## Calculated band gap and effective electron mass of crystals that contain niobium

For 8 crystals that contain niobium, the table gives band gap and effective electron mass. The values come from PBE calculations that I run in CP2K 2026.2. I relaxed the crystal structures beforehand with PBEsol, a different method from the one behind these values. The mean atomic mass is taken from the formula, not from the calculations. This kind of calculation leaves open whether each of these crystals can be made, and a few of them exist only on paper.

```
crystal	structure	band gap (eV)	electron mass (mₑ)	mean atomic mass (u)
LaNbPb2O6	Pmm2	1.867	0.391	74
NbTlPb2O6	Amm2	1.321	0.546	81
TaNb2AsO10	P-4	2.746	0.590	43
Li2NbBiO6	C2/m	1.894	0.665	41
Sr2NbInS6	Pmm2	0.322	0.746	58
Ba3CaNb2O9	P6_3/mmc	3.230	1.004	52
TaNbAl2O8	P2	3.356	1.884	38
Nb2PbO6	R3	2.676	4.022	54
```

The band gap ranges from 0.322 eV for Sr2NbInS6 up to 3.356 eV for TaNbAl2O8. On the whole, the band gap falls as the mean atomic mass rises: where the mean atomic mass is higher, the band gap tends to be smaller. Against this tendency, Ba3CaNb2O9 has a higher mean atomic mass than Li2NbBiO6 (52 u against 41 u) and yet a larger band gap (3.230 eV against 1.894 eV).